**Results for crystals that contain molybdenum: electron mean free path at 300 K, Fermi velocity and longitudinal speed of sound**

Calculated quantities: electron mean free path at 300 K, Fermi velocity and longitudinal speed of sound. Set: 10 crystals that contain molybdenum. Method: PBEsol. Program: unnamed code.

| crystal | structure | electron mean free path at 300 K (nm) | mean Fermi velocity (×10⁵ m/s) | longitudinal speed of sound (km/s) |
|---|---|---|---|---|
| TaWMo2 | P2/m | 24.7 | 7.6 | 5.492 |
| NbWMo2 | Cmmm | 19.1 | 7.2 | 5.862 |
| NbMo | Cmmm | 14.5 | 7.9 | 5.941 |
| Rh2WMo | P4/mmm | 13.2 | 7.2 | 6.160 |
| NbVMo2 | F-43m | 12.0 | 6.4 | 6.152 |
| NbMo | Cmme | 11.9 | 6.5 | 5.982 |
| RuMoGe | P-6m2 | 10.8 | 5.2 | 6.121 |
| PtIrWMo | Pmmm | 8.8 | 4.9 | 5.630 |
| CuRuMo2 | Cmmm | 5.8 | 4.7 | 6.251 |
| TaCo2Mo | Cmmm | 4.6 | 4.0 | 5.455 |

On the whole, Fermi velocity follows electron mean free path at 300 K. Entries with a longer electron mean free path at 300 K mostly show a higher Fermi velocity. The tendency does not hold for TaWMo2 compared with NbMo (Cmmm). Although the electron mean free path at 300 K of TaWMo2 is longer (24.7 nm against 14.5 nm), its Fermi velocity, 7.6 ×10⁵ m/s, is lower than the 7.9 ×10⁵ m/s of NbMo (Cmmm). Of all entries, TaWMo2 has the longest electron mean free path at 300 K, 24.7 nm, and TaCo2Mo the shortest, 4.6 nm.